For each of the 15 antimony-doped crystals below, the distance to the site's neighbours and substitution energy were calculated with PBEsol, using VASP 6.6.1.

\begin{tabular}{lrrrr}
\hline
crystal & crystal structure & defect & mean distance to neighbours (Å) & substitution energy (eV) \\
\hline
VRuCN & P3m1 & Sb-doped, cell of 32 atoms & 2.16 & 7.3 \\
Zr3Ge3N8 & R3 & Sb-doped, cell of 28 atoms & 2.11 & 5.3 \\
ZnS & P6\_3mc & Sb-doped, cell of 48 atoms & 2.54 & 3.2 \\
Mg2ZnCdS4 & R3m & Sb-doped, cell of 32 atoms & 2.63 & 3.0 \\
CdS & zinc blende & Sb-doped, cell of 32 atoms & 2.72 & 2.7 \\
AlGaIn3P5 & R3m & Sb-doped, cell of 40 atoms & 2.64 & 2.0 \\
TaAs & I4\_1md & Sb-doped, cell of 36 atoms & 2.70 & 1.6 \\
LaOs4P12 & Im-3 & Sb-doped, cell of 34 atoms & 2.52 & 1.5 \\
ZnCu2SiSe4 & I-4 & Sb-doped, cell of 32 atoms & 2.65 & 1.5 \\
Cr2CuSe4 & spinel & Sb-doped, cell of 28 atoms & 2.65 & 1.3 \\
GeSnTeSe & R3m & Sb-doped, cell of 28 atoms & 2.79 & 0.8 \\
CdHg4Te5 & R3m & Sb-doped, cell of 30 atoms & 2.72 & 0.8 \\
Sn3TeSe2 & P-3m1 & Sb-doped, cell of 24 atoms & 3.04 & 0.7 \\
Sn & P6\_3/mmc & Sb-doped, cell of 36 atoms & 2.89 & 0.5 \\
Ba4Bi3 & I-43d & Sb-doped, cell of 28 atoms & 3.59 & -0.2 \\
\hline
\end{tabular}

The substitution energy is highest for Sb-doped VRuCN, at 7.3 eV, and lowest for Sb-doped Ba4Bi3, at -0.2 eV. Crystals with a higher substitution energy generally have a smaller distance to the site's neighbours, though not without exception. Sb-doped CdS and Sb-doped LaOs4P12 run against this trend. The substitution energy of Sb-doped CdS is higher (2.7 eV versus 1.5 eV), while its distance to the site's neighbours is larger (2.72 Å versus 2.52 Å). Averaged over the 3 crystals that contain tin, the substitution energy is 0.7 eV, compared with 2.5 eV for the others.